## Crystals of space group R3m and their lattice parameter a, elastic constant C11, bulk modulus and shear modulus

Below you'll find 10 crystals of space group R3m with their lattice parameter a, elastic constant C11, bulk modulus and shear modulus. These are calculated values. The method was Tersoff, run in LAMMPS.

```
crystal   a (Å)  C11 (GPa)  bulk modulus (GPa)  shear modulus (GPa)
SiC      3.0554     485.18              224.27                  182
Si9C     3.6841     230.09              141.33                   53
Si13Ge   3.8522     176.91               96.08                   52
Si9Ge    3.8567     176.48               95.40                   53
Si11Ge3  3.8748     174.14               92.64                   53
Si7Ge3   3.8883     172.59               90.65                   54
Si9Ge5   3.8973     171.98               89.45                   55
Si5Ge9   3.9413     166.54               83.12                   57
Si3Ge7   3.9505     165.15               81.88                   57
SiGe9    3.9836     160.59               77.80                   58
```

Sorted by lattice parameter a, the crystals stand in exactly the reverse order of a sort by elastic constant C11. There is no exception.